### Values of formation energy, effective electron mass and band gap for crystals that contain scandium

Below are 18 crystals that contain scandium. Their formation energy, effective electron mass and band gap come from calculations with r2SCAN, run in GPAW.

| crystal | formation energy (eV/atom) | electron mass (mₑ) | band gap (eV) |
|---|---|---|---|
| Sc3C2Cl (P-3m1) | -1.2600 | 0.47 | 0.81 |
| Sc3InB2N6 (C2) | -0.8755 | 0.44 | 0.93 |
| Sc5InN6 (P2/m) | -1.7946 | 0.33 | 0.94 |
| Y2Sc2InN5 (C2/m) | -1.6056 | 0.37 | 1.17 |
| LiScSe2 (I4_1/amd) | -1.8047 | 0.44 | 1.29 |
| YScAl2N4 (Cm) | -1.5216 | 0.40 | 1.46 |
| MgSc2Se4 (spinel) | -1.8492 | 0.50 | 1.54 |
| YScInN3 (Pm) | -1.3114 | 0.49 | 1.59 |
| Sc2AlIn3N6 (Amm2) | -0.7989 | 0.20 | 1.66 |
| Sc2Al2InN5 (C2/m) | -1.3035 | 0.50 | 1.92 |
| ScAlCu2O4 (C2/m) | -2.3670 | 0.68 | 2.28 |
| LaScAl2O6 (P4/mmm) | -3.3446 | 0.83 | 2.37 |
| BaSc2TiO6 (R32) | -3.2964 | 1.14 | 2.39 |
| ScIn3O6 (Pc) | -2.2939 | 0.28 | 2.47 |
| YSc3Al2N6 (Cm) | -1.7172 | 0.70 | 2.74 |
| Sc2AlBiO6 (R3) | -2.9663 | 0.93 | 3.15 |
| ScNb2AlO8 (Cm) | -3.2082 | 1.16 | 3.75 |
| ScTlF4 (P4/mmm) | -3.4461 | 0.64 | 4.88 |

Compare the columns for band gap and formation energy. Where the band gap is larger, the formation energy is mostly lower. Sc2AlIn3N6 and Sc5InN6 go against this tendency. Sc2AlIn3N6 has the larger band gap of the two (1.66 eV and 0.94 eV), but its formation energy of -0.7989 eV/atom is higher than that of Sc5InN6, which is -1.7946 eV/atom. For the formation energy, a mean of -2.9127 eV/atom holds for the 6 crystals that contain oxygen, and a mean of -1.6074 eV/atom for the others.

These results come from calculations alone. They do not show that all of the crystals can be made, and some have only ever existed on paper.